### Values of change in volume per atom, distance to the site's neighbours and substitution energy for iron-doped crystals

The following 9 iron-doped crystals are shown with change in volume per atom, distance to the site's neighbours and substitution energy. The calculations used PET-OMat-S and were run in UPET.

| crystal | crystal structure | defect | change in volume (%) | mean distance to neighbours (Å) | substitution energy (eV) |
|---|---|---|---|---|---|
| AlCu | P4/mmm | Fe-doped, +1.5% biaxial strain in the (001) plane, cell of 32 atoms | −1.35 | 2.717 | −0.9 |
| Co9S8 | Fm-3m | Fe-doped, cell of 34 atoms | 0.01 | 2.303 | 0.0 |
| Mn2AlB2 | Cmmm | Fe-doped, cell of 25 atoms | −0.04 | 2.139 | 0.4 |
| Cu | fcc | Fe-doped, cell of 27 atoms | 0.16 | 2.552 | 0.7 |
| TaW5Mo2 | Pm | Fe-doped, cell of 32 atoms | −0.81 | 2.735 | 1.0 |
| AuSn | NiAs type | Fe-doped, cell of 32 atoms | −1.58 | 2.754 | 1.1 |
| Al2Ga2InAs5 | Imm2 | Fe-doped, cell of 30 atoms | −0.61 | 2.416 | 1.8 |
| AlGa5As6 | P3m1 | Fe-doped, cell of 36 atoms | −0.44 | 2.418 | 1.8 |
| Al2Pt | antifluorite | Fe-doped, cell of 48 atoms | −0.84 | 2.464 | 2.5 |

Fe-doped AuSn has the largest distance to the site's neighbours in the table, 2.754 Å. Fe-doped Mn2AlB2 has the smallest distance to the site's neighbours, 2.139 Å. Most pairs of crystals follow one pattern. The one with the larger change in volume per atom has the smaller distance to the site's neighbours. This does not hold for Fe-doped Cu and Fe-doped Al2Ga2InAs5. Fe-doped Cu has the larger change in volume per atom of the two, 0.16 % against −0.61 %. Its distance to the site's neighbours of 2.552 Å is larger than the 2.416 Å of Fe-doped Al2Ga2InAs5.

The defects are neutral. Their energies are for atoms exchanged with the pure elements.